Computed lattice parameter a, density and formation energy across crystals of space group P31m

For 6 crystals of space group P31m, the lattice parameter a, density and formation energy were calculated in the unnamed code at the r2SCAN+SOC level and are listed below.

| crystal | a (Å) | density (g/cm³) | formation energy (eV/atom) |
|---|---|---|---|
| Zn6Te3SeS2 | 7.0990 | 5.186 | -0.68 |
| B6Sb2PN3 | 5.3730 | 4.866 | 0.49 |
| Cd6Te3SeS2 | 7.6598 | 5.413 | -0.64 |
| Zn6Te3Se2S | 7.1534 | 5.328 | -0.67 |
| B6SbP2N3 | 5.1807 | 4.129 | 0.12 |
| Hg6Te3SeS2 | 7.6714 | 7.736 | -0.21 |

Of all entries, Hg6Te3SeS2 has the largest lattice parameter a at 7.6714 Å, while B6SbP2N3 has the smallest at 5.1807 Å. In this set, the order by lattice parameter a follows the order by density exactly. Along the series Zn6Te3SeS2 7.0990 Å, Cd6Te3SeS2 7.6598 Å, Hg6Te3SeS2 7.6714 Å, one element moves down its group and the lattice parameter a rises at each step.